The table lists the band gap and effective electron mass of 10 crystals of four elements, calculated with PBEsol in SIESTA. The column for mean atomic mass is derived from the formula and does not depend on the calculations.

```
crystal	structure	mean atomic mass (u)	band gap (eV)	electron mass (mₑ)
Ba3Zr2TiO9	P4/mmm	52.4	1.82	0.672
ScGaIn2N4	Cm	50.0	1.08	0.147
CaMo2PbO8	I-4	47.3	2.60	1.977
RbKCd2F6	P4/mmm	46.3	3.07	0.429
Rb4TiPtF12	P-3m1	45.2	2.65	3.590
ZnCu2SiS4	I-4	43.6	1.92	0.238
Zr2SiSnO8	Amm2	38.1	1.56	0.347
Li4Sn2S5O	Cm	36.8	1.57	0.412
ScAl2SbO6	R3	31.7	2.60	0.727
Al4GaInN6	Cm	31.4	2.43	0.276
```

A larger effective electron mass generally goes with a larger band gap in this set. CaMo2PbO8 and RbKCd2F6 depart from this tendency. CaMo2PbO8 has the larger effective electron mass (1.977 mₑ against 0.429 mₑ), yet its band gap (2.60 eV) is smaller than that of RbKCd2F6 (3.07 eV). The smallest effective electron mass in the table is that of ScGaIn2N4 (0.147 mₑ), and the largest effective electron mass is that of Rb4TiPtF12 (3.590 mₑ).

Band gaps calculated with PBEsol are usually smaller than measured ones. Whether each of these crystals can actually be made is not shown by such calculations. Some are known only on paper.